For 16 crystals of space group P4/mmm we calculated the density and volume per atom with optB88-vdW in VASP 6.6.1, and the results are in the table below. The mean atomic mass is not a calculated result. It follows directly from the formula.

```
crystal    density (g/cm³)  volume per atom (Å³)  mean atomic mass (u)
RhRe                  16.7                  14.4                 144.6
Sn2TeSe                6.0                  30.5                 111.0
Hf2CN                 13.2                  12.1                  95.7
GaPd5P                 9.9                  15.2                  90.4
CdPbCl4                4.9                  25.9                  76.9
LuScS2                 6.3                  18.7                  71.0
Cu5Ag                  9.1                  12.9                  70.9
CdPbF4                 7.2                  15.2                  65.9
HfTiC2                 9.1                  11.5                  62.6
Al3NiRh2               7.3                  13.0                  57.6
Ba2TiSnO6              6.5                  13.8                  53.7
Ga2PN                  5.5                  13.9                  46.1
TiAl                   3.9                  16.1                  37.4
Ca2GaSbO6              5.0                  12.1                  36.8
ScGaN2                 5.5                  10.7                  35.7
KFeF3                  3.6                  13.9                  30.4
```

The highest density in the table belongs to RhRe (16.7 g/cm³), the lowest density to KFeF3 (3.6 g/cm³). There is a rough trend that the density is higher where the mean atomic mass is higher. CdPbCl4 and Ba2TiSnO6 do not follow this. The mean atomic mass of CdPbCl4 is higher (76.9 u versus 53.7 u), but its density of 4.9 g/cm³ is lower than the 6.5 g/cm³ of Ba2TiSnO6. CdPbCl4 has the heavier atoms, yet it is still the less dense crystal. That comes down to volume: each atom in CdPbCl4 takes up 25.9 Å³, while in Ba2TiSnO6 it takes up 13.8 Å³.